**Computed mean nearest-neighbour distance, density, formation energy and density of states near the Fermi level of some crystals of three elements**

The table below lists the mean nearest-neighbour distance, density, formation energy and density of states near the Fermi level of 8 crystals of three elements, as calculated with AM05 in VASP.

```
crystal      structure  mean nearest-neighbour distance (Å)  density (g/cm³)  formation energy (eV/atom)  DOS within 0.2 eV of the Fermi level (states/eV per atom)
Ge2PbC             R3m                                 2.19             7.19                      0.7107                                                        0.1
CdPbH4          P4/mmm                                 2.25             7.33                      0.4925                                                        0.1
LaAlGe          I4_1md                                 2.73             5.78                     −0.7217                                                        0.2
CaZn2Pb2        P4/nmm                                 2.88             7.71                     −0.0912                                                        0.3
InPbS2          P4/mmm                                 2.89             6.63                     −0.3978                                                        0.3
ZrAlCu2        Heusler                                 2.67             6.93                     −0.3712                                                        0.3
MgInSb    half-Heusler                                 3.04             5.01                      0.1046                                                        0.4
Hg4Se3S          Pm-3m                                 2.82             9.92                     −0.0515                                                        0.5
```

The 4 crystals that contain lead have a mean density of states near the Fermi level of 0.2 states/eV per atom, the others one of 0.3 states/eV per atom. As a rule, though not always, the crystals whose density of states near the Fermi level is higher are also those whose mean nearest-neighbour distance is larger. Compare Hg4Se3S with InPbS2. The density of states near the Fermi level of Hg4Se3S is 0.5 states/eV per atom, that of InPbS2 0.3 states/eV per atom, and yet the mean nearest-neighbour distance of Hg4Se3S (2.82 Å) is smaller than that of InPbS2 (2.89 Å).